The table below gives the minimum direct gap and effective electron mass of 11 crystals that contain bismuth, calculated with r2SCAN+D3(BJ) in VASP. The crystal structures were relaxed beforehand with PBE+D3(BJ), a different method from the one used for the values here.

```
crystal              minimum direct gap (eV)  electron mass (mₑ)
BiSbI6 (R3)                            2.405               0.540
Bi2S3 (Pnma)                           1.543               0.398
Bi2Sb2Te5S (Pm)                        0.534               0.216
BiTeCl (P6_3mc)                        1.497               0.210
InBiTeSe2 (R3m)                        1.248               0.205
Bi2Sb2Te3S3 (Cm)                       0.622               0.174
BiSbTeSe2 (R3m)                        0.568               0.146
Bi2Sb4Te3Se6 (C2/m)                    0.506               0.139
Bi2Se3 (R-3m)                          0.403               0.131
Bi4Te3Se3 (P2/m)                       0.415               0.117
Bi2Te3 (R-3m)                          0.473               0.109
```

On balance, a larger effective electron mass goes with a larger minimum direct gap in this set. An exception is Bi2Sb2Te5S compared with InBiTeSe2: although the effective electron mass of Bi2Sb2Te5S is larger (0.216 mₑ against 0.205 mₑ), its minimum direct gap is smaller (0.534 eV against 1.248 eV). Among the crystals that contain tellurium, 8 in all, the mean minimum direct gap comes to 0.733 eV, whereas the other entries give a mean of 1.450 eV.